Calculated band gap and formation energy are tabulated for 7 crystals that contain tellurium. Calculations were done with PBE in SIESTA 5.4.2.

```
crystal      structure  band gap (eV)  formation energy (eV/atom)
Tl2BiSbTe4        C2/m           0.37                     −0.2857
GaInTe3           C2/m           0.00                     −0.1874
InSbTe3             Cc           0.72                     −0.1219
Cd2Pb8Te5S5         Cm           0.87                     −0.4676
BiSbTe2Se           Pm           0.21                     −0.2424
Cd2SnTeSe2        P3m1           0.00                     −0.4340
Cd6TeSeS4         P3m1           0.00                     −0.6160
```

Averaged over the 3 crystals that contain selenium, the band gap is 0.07 eV. Over the remaining crystals it is 0.49 eV. No consistent trend links the formation energy to the band gap across these crystals.